# Computed volume per atom and formation energy for crystals of space group R-3m

Listed below are the volume per atom and formation energy of 13 crystals of space group R-3m, as calculated in UPET 0.3.1 with PET-OMAD-S.

| crystal | volume per atom (Å³) | formation energy (eV/atom) |
|---|---|---|
| Ru2N | 10.797 | 0.45 |
| Al7Tl | 18.167 | 0.12 |
| SiGe | 21.226 | 0.01 |
| Al7Ga | 16.285 | 0.01 |
| AlAg | 16.114 | -0.10 |
| B6As | 9.189 | -0.16 |
| Zn7Te6Se | 22.012 | -0.20 |
| AlAgTe2 | 23.833 | -0.21 |
| Sr2InTlHg4 | 26.060 | -0.44 |
| NbV2B6 | 8.210 | -0.76 |
| Zr2Ti2C3N | 11.135 | -1.16 |
| HfTa3N4 | 10.647 | -1.30 |
| CsLuS2 | 26.871 | -1.72 |

The formation energy does not appear to follow the volume per atom in any consistent way across this set of crystals. Among these crystals, the formation energy is highest for Ru2N (0.45 eV/atom) and lowest for CsLuS2 (-1.72 eV/atom). With values of 10.797 Å³ and 10.647 Å³, Ru2N and HfTa3N4 are nearly alike in volume per atom, whereas their formation energy of 0.45 eV/atom and -1.30 eV/atom sets them clearly apart.